Calculated density, mean nearest-neighbour distance and formation energy of crystals of space group P3m1

The table lists the calculated density, mean nearest-neighbour distance and formation energy of 7 crystals of space group P3m1, obtained with PET-OMat-S in UPET. The column of mean atomic mass comes from the formula, not from the calculations.

| crystal | density (g/cm³) | mean nearest-neighbour distance (Å) | formation energy (eV/atom) | mean atomic mass (u) |
|---|---|---|---|---|
| AlGa4InN6 | 5.7 | 1.964 | -0.5324 | 42.06 |
| BeHgS2 | 5.7 | 2.214 | -0.4443 | 68.43 |
| Zr5TaC4 | 7.3 | 2.251 | -0.6870 | 68.51 |
| MgCd2AsP | 5.4 | 2.726 | -0.2029 | 71.00 |
| NiPd2RuSi2 | 8.8 | 2.475 | -0.4062 | 71.46 |
| Ga3SbAs2 | 5.1 | 2.521 | -0.2411 | 80.13 |
| Ga3Sb2As | 5.2 | 2.589 | -0.1793 | 87.94 |

Crystals with a higher formation energy tend to have a lower density. NiPd2RuSi2 runs against this tendency: its formation energy is higher than that of AlGa4InN6 (-0.4062 eV/atom vs. -0.5324 eV/atom), but its density is higher (8.8 g/cm³ vs. 5.7 g/cm³).